Computed minimum direct gap, surface energy and ionisation energy, films that contain cadmium

This table holds the minimum direct gap, surface energy and ionisation energy of 10 films that contain cadmium, calculated with PBEsol in VASP.

| crystal | crystal structure | film | minimum direct gap (eV) | surface energy (J/m²) | ionisation energy (eV) |
|---|---|---|---|---|---|
| Cd5Te4Se(010) | R3m | 4.5 Å | 1.958 | 0.23 | 5.428 |
| MgCdSe2(110) | I-42d | 10.6 Å | 1.925 | 0.42 | 5.996 |
| MgCd2Te3(010) | Imm2 | 6.9 Å | 1.799 | 0.30 | 5.564 |
| MgCd3Se3S(11-20) | R3m | 6.4 Å | 1.789 | 0.42 | 5.786 |
| ZnCd2S3(100) | C2 | 12.0 Å | 1.702 | 0.45 | 6.017 |
| CdHg4Te5(11-20) | R3m | 4.6 Å | 1.404 | 0.16 | 5.081 |
| CdTe(110) | zinc blende | 11.5 Å | 1.298 | 0.28 | 5.244 |
| Cd3Se2S(010) | Imm2 | 12.7 Å | 1.231 | 0.33 | 5.779 |
| ZnCdHgTe3(100) | Imm2 | 9.0 Å | 1.091 | 0.25 | 5.067 |
| CdHg2Te3(010) | Imm2 | 20.7 Å | 0.318 | 0.18 | 4.997 |

The ionisation energy ranges from 4.997 eV for CdHg2Te3(010) to 6.017 eV for ZnCd2S3(100). As a rule in this table, a higher surface energy goes together with a higher ionisation energy. One pair that does not fit is CdTe(110) (surface energy 0.28 J/m², ionisation energy 5.244 eV) and Cd5Te4Se(010) (surface energy 0.23 J/m², ionisation energy 5.428 eV). The surface energy of CdTe(110) is higher, and still its ionisation energy is lower. The 6 crystals that contain tellurium have a mean ionisation energy of 5.230 eV, the others one of 5.894 eV.